## Mean nearest-neighbour distance, density and formation energy of crystals of space group R-3c

Listed here are 9 crystals of space group R-3c with their mean nearest-neighbour distance, density and formation energy. The values come from calculations with MACE-MPA-0, run in MACE. The mean atomic mass is not a calculated result. It follows from the chemical formula.

```
crystal    mean nearest-neighbour distance (Å)  density (g/cm³)  mean atomic mass (u)  formation energy (eV/atom)
LiNbO3                                   2.007             4.40                 29.57                     -2.6069
LiZn3SbO6                                2.006             5.25                 38.26                     -1.5407
Al5Mo                                    2.703             4.22                 38.48                     -0.2486
LiNbS3                                   2.437             3.26                 39.21                     -0.8317
Al5Rh                                    2.739             4.41                 39.64                     -0.3378
GaInO3                                   2.022             6.90                 46.51                     -1.7528
LaYO3                                    2.273             5.81                 55.16                     -3.5636
Sr3CdPtO6                                2.237             6.79                 60.58                     -2.1012
LiNbSe3                                  2.573             4.80                 67.35                     -0.6770
```

A larger mean nearest-neighbour distance goes, on the whole, with a higher formation energy. Against the trend, LaYO3 combines a larger mean nearest-neighbour distance than LiZn3SbO6 (2.273 Å versus 2.006 Å) with a lower formation energy (-3.5636 eV/atom versus -1.5407 eV/atom).